## Calculated substitution energy, distance to the site's neighbours and change in volume per atom of point defects in crystals that contain sulfur

We have now completed PBEsol calculations in the unnamed plane-wave code for 9 point defects in crystals that contain sulfur, and the table below gives the resulting substitution energy, distance to the site's neighbours and change in volume per atom for each of them.

```
crystal     crystal structure                                                              defect  substitution energy (eV)  mean distance to neighbours (Å)  change in volume (%)
BaAl2Se2S2               Cccm                                           O-doped, cell of 28 atoms                     −2.03                             1.79                 −2.30
CuInS2                  P-4m2                                          Br-doped, cell of 32 atoms                      1.04                             2.76                  2.70
PdS                    P4_2/m                                          Cl-doped, cell of 32 atoms                      0.53                             2.41                  0.70
ZnCuS2                   P3m1  Sb-doped, +2% biaxial strain in the (0001) plane, cell of 36 atoms                     −0.56                             2.48                  1.02
HgS               zinc blende                                          Ga-doped, cell of 54 atoms                     −0.91                             2.33                 −0.37
ZnS                  wurtzite                                          Ta-doped, cell of 36 atoms                      3.48                             2.40                  1.40
Cu2ZnSnS4                 I-4                                           C-doped, cell of 32 atoms                      4.13                             1.98                 −2.66
MgS                    P6_3mc                                          Ag-doped, cell of 32 atoms                      3.77                             2.49                  0.04
CuAsS                    Pnma                                          Sn-doped, cell of 48 atoms                     −0.18                             2.58                  0.86
```

The largest change in volume per atom in the table belongs to Br-doped CuInS2 (2.70 %), and the smallest to C-doped Cu2ZnSnS4 (−2.66 %). In most cases, the crystals whose distance to the site's neighbours is larger are also those whose change in volume per atom is larger. This tendency does not hold everywhere. Ag-doped MgS has a larger distance to the site's neighbours than Ta-doped ZnS (2.49 Å against 2.40 Å), yet its change in volume per atom of 0.04 % is smaller than the 1.40 % of Ta-doped ZnS. The defects are neutral, and their energies refer to atoms exchanged with the pure elements.